# Band gaps computed for crystals that contain oxygen

For 10 crystals that contain oxygen, band gaps were computed at the HSEsol level with VASP, as listed below. All geometries come from a prior relaxation with r2SCAN. The mean atomic mass is derived from the composition alone, not from the calculations. Whether every crystal here can actually be made is not settled by these calculations, and some are known only on paper.

| crystal | band gap (eV) | mean atomic mass (u) |
|---|---|---|
| Hf2N2O (P2_1/m) | 2.239 | 80.2 |
| BaSrZrTiO6 (P4/nmm) | 3.805 | 46.0 |
| VTeO4 (P2_1/c) | 2.400 | 40.4 |
| NiCuO2 (P-4m2) | 0.000 | 38.6 |
| Sc2GeSnO7 (Cm) | 5.263 | 35.7 |
| TiGeO4 (P312) | 5.653 | 30.7 |
| ZrTi3O8 (Immm) | 3.416 | 30.2 |
| Sc2SiGeO7 (Cm) | 6.395 | 27.5 |
| CaMgO2 (Pmmn) | 5.801 | 24.1 |
| SiO2 (Fd-3m) | 7.244 | 20.0 |

SiO2 has the largest band gap in the table, 7.244 eV, and NiCuO2 the smallest, 0.000 eV. Where the mean atomic mass is higher, the band gap is usually smaller. Counterexample: BaSrZrTiO6, mean atomic mass 46.0 u, band gap 3.805 eV, against NiCuO2, mean atomic mass 38.6 u, band gap 0.000 eV. The mean atomic mass is higher for BaSrZrTiO6, the band gap larger. For the remaining entries the mean band gap is 3.558 eV, against 5.770 eV for the 3 that contain germanium.